# Results for vanadium-doped crystals (substitution energy and change in volume per atom)

What follows are calculated substitution energy and change in volume per atom for 20 vanadium-doped crystals. I did the calculations in UPET 0.3.1 at the PET-OMat-S+D3(BJ) level.

```
crystal     crystal structure                                                               defect  substitution energy (eV)  change in volume (%)
WSeS                    P-6m2                                            V-doped, cell of 36 atoms                      -0.5                 -0.46
ZnSnP2                  I-42d                                            V-doped, cell of 32 atoms                       0.8                 -1.56
TiSiC2                   P3m1                                            V-doped, cell of 48 atoms                       0.3                 -0.69
TiPtSn           half-Heusler                                            V-doped, cell of 24 atoms                       1.6                 -0.53
WMoSe2S2                P-6m2                                            V-doped, cell of 24 atoms                      -0.5                 -0.61
TiSn2S6                 P-3m1                                            V-doped, cell of 36 atoms                       1.8                 -0.39
Mo2TeSe3                 P3m1                                            V-doped, cell of 24 atoms                      -0.1                 -0.39
SiS2                CdI2 type                                            V-doped, cell of 27 atoms                       0.0                  0.51
HfSnS4                  P-3m1                                            V-doped, cell of 24 atoms                      -0.5                 -2.90
ZrSe2               CdI2 type                                            V-doped, cell of 27 atoms                       2.6                 -2.42
ZrHf3Se3S5                 Cm                                            V-doped, cell of 24 atoms                       2.9                 -2.75
Mo4Te3SeS4                 Cm                                            V-doped, cell of 24 atoms                      -0.3                 -1.16
WTeSe                  P6_3mc  V-doped, −1.5% biaxial strain in the (0001) plane, cell of 24 atoms                      -0.7                 -0.83
MoTeS                      Cm                                            V-doped, cell of 27 atoms                      -0.2                 -0.74
WMoSe4                  P-6m2  V-doped, +2.4% biaxial strain in the (0001) plane, cell of 24 atoms                      -0.2                 -0.87
HfSeS                    P3m1                                            V-doped, cell of 27 atoms                       2.7                 -2.23
GaN               zinc blende                                            V-doped, cell of 32 atoms                       0.6                  0.31
WMo3TeS7                 P3m1                                            V-doped, cell of 36 atoms                      -0.1                 -0.30
MoS2                      R3m                                            V-doped, cell of 36 atoms                      -0.1                 -0.72
GeSn3Se8                P-3m1                                            V-doped, cell of 36 atoms                      -0.5                 -1.93
```

I can't find any clear relation between change in volume per atom and substitution energy in this table. The defects are neutral, and their energies are for atoms exchanged with the pure elements.